The following table gives calculated values of outward shift of the neighbours, defect formation energy and maximum shift of a host atom for 12 point defects in crystals that contain selenium. All values were obtained with PET-OMat-S+D3(BJ) in UPET.

| crystal | crystal structure | defect | mean outward shift of neighbours (Å) | defect formation energy (eV) | max. shift of a host atom (Å) |
|---|---|---|---|---|---|
| Cd6SeS5 | Cm | Cd vacancy (site 3 of 6), cell of 23 atoms | -0.147 | 3.9 | 0.3 |
| Cd3Te2Se | P3m1 | Cd vacancy (next to 3 Se and 1 Te), cell of 23 atoms | -0.202 | 2.8 | 0.4 |
| GaIn3Se3S | P3m1 | Se-on-S antisite, cell of 32 atoms | 0.029 | 0.2 | 0.0 |
| Ga4Te2SeS | P3m1 | S-on-Te antisite (site 2 of 2), cell of 32 atoms | -0.095 | -0.9 | 0.1 |
| Zn6TeSeS4 | P3m1 | Te-on-Zn antisite (site 4 of 6), cell of 36 atoms | 0.328 | 3.4 | 0.4 |
| Zn3CdTe2SeS | Cm | Se-on-Te antisite, cell of 32 atoms | -0.132 | -0.5 | 0.1 |
| MoSeS | P3m1 | Se vacancy (site 2 of 4), cell of 35 atoms | -0.007 | 3.0 | 0.0 |
| Bi4Te2Se | R-3m | Bi-on-Te antisite, cell of 28 atoms | -0.062 | 0.4 | 0.1 |
| WMoSe3S | P3m1 | W vacancy, −2% biaxial strain in the (0001) plane, cell of 23 atoms | -0.043 | 5.0 | 0.2 |
| WMoSe4 | P-6m2 | Mo-on-W antisite, +0.75% biaxial strain in the (0001) plane, cell of 24 atoms | -0.001 | -0.4 | 0.0 |
| BiSb3Te3Se3 | R3m | Sb-on-Se antisite (next to 3 Sb), cell of 30 atoms | -0.014 | 0.7 | 0.1 |
| Ga8Se7S | P3m1 | S-on-Ga antisite (site 8 of 8), cell of 48 atoms | 0.102 | 2.1 | 0.6 |

In these data, knowledge of the outward shift of the neighbours gives little indication of the maximum shift of a host atom. Of the crystals listed, the Te-on-Zn antisite in Zn6TeSeS4 has the largest outward shift of the neighbours, at 0.328 Å, and the Cd vacancy in Cd3Te2Se the smallest outward shift of the neighbours, at -0.202 Å. Of the crystals in the table, 3 contain cadmium. Their mean outward shift of the neighbours is -0.160 Å, while that of the remaining crystals is 0.026 Å. Only neutral defects are treated here, and their energies are referenced to the pure elements with which atoms are exchanged.